This table shows the effective electron mass and minimum direct gap of 10 crystals of three elements. None of the values is measured: all were calculated in CP2K 2026.2 with LDA. Before these calculations, the structures had been relaxed with another method, HSE06.

```json
[
  {"crystal": "GaAlSb2 (I-42d)", "electron mass (mₑ)": 0.040, "minimum direct gap (eV)": 0.63},
  {"crystal": "Ga2In3P5 (I-4m2)", "electron mass (mₑ)": 0.051, "minimum direct gap (eV)": 0.61},
  {"crystal": "Cd5S4O (I-4m2)", "electron mass (mₑ)": 0.062, "minimum direct gap (eV)": 0.43},
  {"crystal": "MgHgTe2 (I-42d)", "electron mass (mₑ)": 0.063, "minimum direct gap (eV)": 0.65},
  {"crystal": "Ga4InP5 (R3m)", "electron mass (mₑ)": 0.079, "minimum direct gap (eV)": 0.85},
  {"crystal": "Zn2HgS3 (P1)", "electron mass (mₑ)": 0.186, "minimum direct gap (eV)": 0.85},
  {"crystal": "CdSiP2 (I-42d)", "electron mass (mₑ)": 0.337, "minimum direct gap (eV)": 1.28},
  {"crystal": "LaBiO4 (C2/c)", "electron mass (mₑ)": 0.361, "minimum direct gap (eV)": 1.13},
  {"crystal": "Bi2SeO6 (Ccce)", "electron mass (mₑ)": 0.441, "minimum direct gap (eV)": 2.06},
  {"crystal": "SnPb3O6 (R-3)", "electron mass (mₑ)": 1.703, "minimum direct gap (eV)": 1.31}
]
```

Of all the crystals listed, SnPb3O6 has the largest effective electron mass, at 1.703 mₑ. The smallest effective electron mass belongs to GaAlSb2, at 0.040 mₑ. There is a tendency in the table for the minimum direct gap to be larger where the effective electron mass is larger. We should not read too much into this tendency. For Cd5S4O the effective electron mass is 0.062 mₑ and for GaAlSb2 it is 0.040 mₑ, so Cd5S4O has the larger effective electron mass. Its minimum direct gap, however, is smaller, at 0.43 eV against 0.63 eV. The mean effective electron mass is 0.642 mₑ for the 4 crystals that contain oxygen, and 0.126 mₑ for those that do not.